Results for elastic constant C12 and Poisson's ratio of crystals with the half-Heusler structure

Calculated values of the elastic constant C12 and Poisson's ratio are reported here for 10 crystals with the half-Heusler structure. All calculations were carried out in the unnamed plane-wave code at the PBEsol level.

| crystal | C12 (GPa) | Poisson's ratio |
|---|---|---|
| LaNiBi | 31.10 | 0.277 |
| HfRhP | 152.69 | 0.351 |
| ScAuGe | 89.93 | 0.319 |
| InCuSn | 52.55 | 0.345 |
| TiNiGe | 108.51 | 0.262 |
| ZrNiGe | 93.43 | 0.261 |
| InCuAg | 77.26 | 0.420 |
| ThNiSn | 47.60 | 0.294 |
| VFeBi | 101.33 | 0.413 |
| HfNiGe | 100.62 | 0.261 |

Of all entries, HfRhP has the highest elastic constant C12, at 152.69 GPa, while LaNiBi has the lowest, at 31.10 GPa. In this set, the elastic constant C12 and the Poisson's ratio appear to be unrelated. The elastic constant C12 is nearly the same for VFeBi (101.33 GPa) and HfNiGe (100.62 GPa), but the Poisson's ratio differs clearly: 0.413 against 0.261. The elastic constant C12 does not change in one direction along the series TiNiGe 108.51 GPa, ZrNiGe 93.43 GPa, HfNiGe 100.62 GPa, in which a single element is replaced by the next one down its group.